### Calculated volume per atom, bulk modulus and shear modulus for crystals that contain indium

Using UPET with PET-MAD-S 1.6, we computed the volume per atom, bulk modulus and shear modulus of 11 crystals that contain indium. The table gives the values.

| crystal | structure | volume per atom (Å³) | bulk modulus (GPa) | shear modulus (GPa) |
|---|---|---|---|---|
| Sc3AlInN5 | Cm | 10.99 | 203.02 | 139.7 |
| LiIn2Ir | Heusler | 16.97 | 107.88 | 42.5 |
| InAg9AuBi | Amm2 | 18.79 | 80.91 | 20.1 |
| GaInS3 | P6_3/mmc | 21.17 | 80.40 | 28.9 |
| Al2InP3 | P3m1 | 22.19 | 74.16 | 39.6 |
| GaInP2 | Cm | 22.83 | 71.11 | 39.8 |
| AlGaInAs2P | Cc | 23.68 | 65.68 | 37.3 |
| Al2Ga2InAs5 | Cm | 23.88 | 63.78 | 37.1 |
| CaLiInF6 | P-31c | 13.24 | 62.06 | 28.3 |
| AlGa2InSb3As | Pm | 28.92 | 49.33 | 27.2 |
| AgInTe2 | I-42d | 34.05 | 40.46 | 10.8 |

The volume per atom ranged from 10.99 Å³ for Sc3AlInN5 to 34.05 Å³ for AgInTe2. The bulk modulus and the volume per atom mostly moved in opposite directions: where the bulk modulus was higher, the volume per atom was usually smaller. The trend did not hold for Al2InP3 and CaLiInF6: Al2InP3 had the higher bulk modulus (74.16 GPa, against 62.06 GPa for CaLiInF6), but its volume per atom, 22.19 Å³, was larger than that of CaLiInF6, 13.24 Å³.